# Films that contain cadmium: electron affinity, surface energy, minimum direct gap and mean nearest-neighbour distance

This table contains 9 films that contain cadmium. Their electron affinity, surface energy, minimum direct gap and mean nearest-neighbour distance were computed with PBEsol in VASP.

<table>
<tr><th>crystal</th><th>crystal structure</th><th>film</th><th>electron affinity (eV)</th><th>surface energy (J/m²)</th><th>minimum direct gap (eV)</th><th>mean nearest-neighbour distance (Å)</th></tr>
<tr><td>Be4CdSe2S3(11-20)</td><td>R3m</td><td>3.6 Å</td><td>3.232</td><td>0.355</td><td>3.26</td><td>2.08</td></tr>
<tr><td>HfCdAs2O8(100)</td><td>I-4m2</td><td>6.9 Å</td><td>4.881</td><td>0.495</td><td>2.93</td><td>1.79</td></tr>
<tr><td>Zn4CdSe5(100)</td><td>I-4m2</td><td>4.0 Å</td><td>3.517</td><td>0.323</td><td>2.13</td><td>2.39</td></tr>
<tr><td>MgCdSe2(110)</td><td>I-42d</td><td>17.0 Å</td><td>4.261</td><td>0.421</td><td>1.77</td><td>2.56</td></tr>
<tr><td>CdSe(11-20)</td><td>wurtzite</td><td>10.8 Å</td><td>4.384</td><td>0.305</td><td>1.39</td><td>2.60</td></tr>
<tr><td>CdHg2Te3(010)</td><td>Imm2</td><td>6.9 Å</td><td>4.098</td><td>0.196</td><td>1.02</td><td>2.77</td></tr>
<tr><td>In4CdP4Se(11-20)</td><td>R3m</td><td>6.3 Å</td><td>4.599</td><td>0.653</td><td>0.82</td><td>2.52</td></tr>
<tr><td>Cd2AsCl(11-20)</td><td>P3m1</td><td>8.9 Å</td><td>4.494</td><td>0.147</td><td>0.70</td><td>2.55</td></tr>
<tr><td>ZnCdO2(11-20)</td><td>P3m1</td><td>10.1 Å</td><td>5.108</td><td>0.726</td><td>0.66</td><td>1.99</td></tr>
</table>

With 2.77 Å, the mean nearest-neighbour distance of CdHg2Te3(010) is the largest in the table. That of HfCdAs2O8(100), 1.79 Å, is the smallest. A higher surface energy is in general accompanied by a smaller mean nearest-neighbour distance. An exception is formed by MgCdSe2(110) and Zn4CdSe5(100): MgCdSe2(110) has the higher surface energy (0.421 J/m² against 0.323 J/m²), yet its mean nearest-neighbour distance is larger (2.56 Å against 2.39 Å).